### Density of states near the Fermi level and work function of films with (001) faces

This table covers 13 films with (001) faces and gives density of states near the Fermi level and work function for each. The values come from PW91 calculations run in SIESTA. All crystal structures had been relaxed with PBE before these calculations.

```
crystal        crystal structure                     film  DOS within 0.2 eV of the Fermi level (states/eV per atom)  work function (eV)
W3Si4As2(001)                  –  12 Å, As at the surface                                                        0.7               4.904
FeMo2(001)                  Fmmm                    6.4 Å                                                        1.0               4.637
NiSi(001)                  P2_13                    9.0 Å                                                        0.3               4.631
TaW2(001)                   Fmmm                   20.4 Å                                                        0.6               4.477
Ni3Sn2(001)                 Pnma                    8.2 Å                                                        0.8               4.440
InTe(001)              rock salt                   18.9 Å                                                        0.5               4.392
RhGe(001)                   Pnma                   13.0 Å                                                        0.5               4.353
HfSi2(001)                  Cmcm                    9.1 Å                                                        0.4               4.182
Ni3Sn4(001)                 C2/m                   10.2 Å                                                        0.6               4.066
Ti3Sn(001)                  Cmcm                    4.7 Å                                                        2.0               3.891
Fe2Co3(001)               I4/mmm                   21.3 Å                                                        0.7               3.744
TiSiGe(001)                 C2/c                    4.4 Å                                                        0.7               3.638
Ti4NbN5(001)                Immm                   15.2 Å                                                        0.4               2.808
```

No clear link between work function and density of states near the Fermi level appears here. Averaged over the 3 crystals that contain tin, the density of states near the Fermi level is 1.1 states/eV per atom. Over all other crystals it is 0.6 states/eV per atom.